Below are the maximum zone-centre phonon frequency without LO shift, volume per atom, net spin moment per atom and degree of spin polarisation near the Fermi level of 8 crystals of two elements. All values come from calculations with PBEsol in the unnamed plane-wave code.

| crystal | structure | max. phonon at Γ, no LO shift (cm⁻¹) | volume per atom (Å³) | net moment per atom (μB) | degree of spin polarisation (%) |
|---|---|---|---|---|---|
| Al2Co | CdI2 type | 349 | 13.313 | 0.12 | 3.38 |
| CrSi2 | fluorite | 326 | 14.605 | 0.79 | 13.62 |
| TiZn2 | cubic Laves | 333 | 14.445 | 0.35 | 24.74 |
| LuMn2 | cubic Laves | 292 | 14.324 | 0.17 | 33.06 |
| CrTe | NiAs type | 229 | 20.873 | 1.69 | 43.20 |
| Fe4Pt | I4/mmm | 289 | 12.132 | 2.19 | 44.49 |
| CrPt3 | Cu3Au type | 207 | 14.394 | 0.65 | 58.36 |
| VAu2 | Immm | 203 | 15.905 | 0.55 | 70.08 |

The degree of spin polarisation near the Fermi level and the maximum zone-centre phonon frequency without LO shift tend to move in opposite directions: crystals with a higher degree of spin polarisation near the Fermi level mostly show a lower maximum zone-centre phonon frequency without LO shift. With a degree of spin polarisation near the Fermi level of 24.74 %, TiZn2 exceeds CrSi2 (13.62 %) in this respect, yet the maximum zone-centre phonon frequency without LO shift of TiZn2, 333 cm⁻¹, is higher than that of CrSi2, 326 cm⁻¹.